For 15 crystals that contain palladium, the density and mean nearest-neighbour distance were computed with CHGNet 0.3.0 using the chgnet package, and the results are given in the table.

```json
[
  {"crystal": "PdSe2", "structure": "Pa-3", "density (g/cm³)": 7.26, "mean nearest-neighbour distance (Å)": 2.56},
  {"crystal": "Co2NiPdO4", "structure": "P2/m", "density (g/cm³)": 6.88, "mean nearest-neighbour distance (Å)": 1.93},
  {"crystal": "Ti2Pd3", "structure": "Cmcm", "density (g/cm³)": 8.90, "mean nearest-neighbour distance (Å)": 2.68},
  {"crystal": "LiPd", "structure": "CsCl type", "density (g/cm³)": 6.99, "mean nearest-neighbour distance (Å)": 2.60},
  {"crystal": "PdSe", "structure": "P4_2/m", "density (g/cm³)": 7.46, "mean nearest-neighbour distance (Å)": 2.48},
  {"crystal": "Ni2PdPtSi4", "structure": "Pm", "density (g/cm³)": 8.07, "mean nearest-neighbour distance (Å)": 2.33},
  {"crystal": "LiPd", "structure": "WC type", "density (g/cm³)": 6.71, "mean nearest-neighbour distance (Å)": 2.62},
  {"crystal": "NbPd3", "structure": "I4/mmm", "density (g/cm³)": 10.88, "mean nearest-neighbour distance (Å)": 2.81},
  {"crystal": "AuPd", "structure": "R-3m", "density (g/cm³)": 15.04, "mean nearest-neighbour distance (Å)": 2.84},
  {"crystal": "CuPd", "structure": "CsCl type", "density (g/cm³)": 10.31, "mean nearest-neighbour distance (Å)": 2.61},
  {"crystal": "Rb4PdPtC4", "structure": "C2/m", "density (g/cm³)": 4.25, "mean nearest-neighbour distance (Å)": 2.17},
  {"crystal": "InPd2Sb", "structure": "Pmma", "density (g/cm³)": 9.02, "mean nearest-neighbour distance (Å)": 2.75},
  {"crystal": "Pd4S5F3", "structure": "Imm2", "density (g/cm³)": 4.71, "mean nearest-neighbour distance (Å)": 2.23},
  {"crystal": "Pd4S", "structure": "P-42_1c", "density (g/cm³)": 9.89, "mean nearest-neighbour distance (Å)": 2.33},
  {"crystal": "Pd3Sn", "structure": "Cu3Au type", "density (g/cm³)": 11.01, "mean nearest-neighbour distance (Å)": 2.86}
]
```

Among these crystals, Pd3Sn shows the largest mean nearest-neighbour distance (2.86 Å), while Co2NiPdO4 shows the smallest (1.93 Å). There is a general tendency for the density to be higher when the mean nearest-neighbour distance is larger. Against this tendency, the density of LiPd (WC type) is lower than that of Pd4S, 6.71 g/cm³ as opposed to 9.89 g/cm³, even though LiPd (WC type) has the larger mean nearest-neighbour distance of the two (2.62 Å as opposed to 2.33 Å).